**Elastic constant C12, density, c-axis Drude plasma energy and Debye temperature in crystals of space group P3m1**

Here we collect the elastic constant C12, density, c-axis Drude plasma energy and Debye temperature of 9 crystals of space group P3m1. The values come from calculations with PBEsol, run in the unnamed code.

```
crystal,C12 (GPa),density (g/cm³),c-axis Drude plasma energy (eV),elastic Debye temperature (K)
Zr2VCN2,133.1,6.95,4.14,731
AlWN2,159.4,9.00,3.91,507
ZrWN,109.0,11.67,5.33,453
HfNbN,143.3,11.11,2.93,445
HfWN,122.2,15.55,5.46,416
Ti2AlAg,85.7,5.84,1.09,411
Ti2AlRu,96.3,6.03,2.32,405
HfWSi,117.8,12.43,2.94,224
CuAuPdSn2,120.9,10.75,4.66,159
```

The density is highest for HfWN, at 15.55 g/cm³. It is lowest for Ti2AlAg, at 5.84 g/cm³. In most cases, a higher density comes with a higher c-axis Drude plasma energy. HfNbN and Zr2VCN2 go against this trend. HfNbN has the higher density of the two, 11.11 g/cm³ against 6.95 g/cm³. Yet its c-axis Drude plasma energy is lower: 2.93 eV against 4.14 eV. Crystals that contain hafnium number 3. On average their density is 13.03 g/cm³, against 8.37 g/cm³ for the others.